Effective electron mass, mean nearest-neighbour distance and formation energy for a set of crystals that contain lithium

Each row gives one of 7 crystals that contain lithium. The columns hold the effective electron mass, mean nearest-neighbour distance and formation energy, as calculated with PBEsol+D3(BJ) in SIESTA 5.4.2.

```
crystal             electron mass (mₑ)  mean nearest-neighbour distance (Å)  formation energy (eV/atom)
Na5Li3Te4 (P-43m)                 0.23                                2.950                     -0.9268
Li2CdSnS4 (I-42m)                 0.24                                2.378                     -1.0304
LiBiBr2Cl2 (Cmmm)                 0.56                                2.646                     -1.3380
Li3SbO4 (P-43m)                   0.79                                2.019                     -1.3622
Na7LiO4 (P-43m)                   0.38                                2.297                     -1.4397
K2LiBiCl6 (P4/mmm)                0.20                                2.721                     -1.7247
NaLi3O2 (Pn-3m)                   0.52                                2.107                     -1.7354
```

Of all entries, Li3SbO4 shows the largest effective electron mass (0.79 mₑ). The smallest effective electron mass belongs to K2LiBiCl6 (0.20 mₑ). Crystals with a larger mean nearest-neighbour distance mostly have a smaller effective electron mass. The tendency has exceptions.

Compare LiBiBr2Cl2 with Na7LiO4. The mean nearest-neighbour distance of LiBiBr2Cl2 is larger, at 2.646 Å versus 2.297 Å. Its effective electron mass, at 0.56 mₑ versus 0.38 mₑ, is larger all the same. Split the table into the 3 crystals that contain oxygen and the rest. The mean effective electron mass is 0.56 mₑ for the first group and 0.31 mₑ for the second.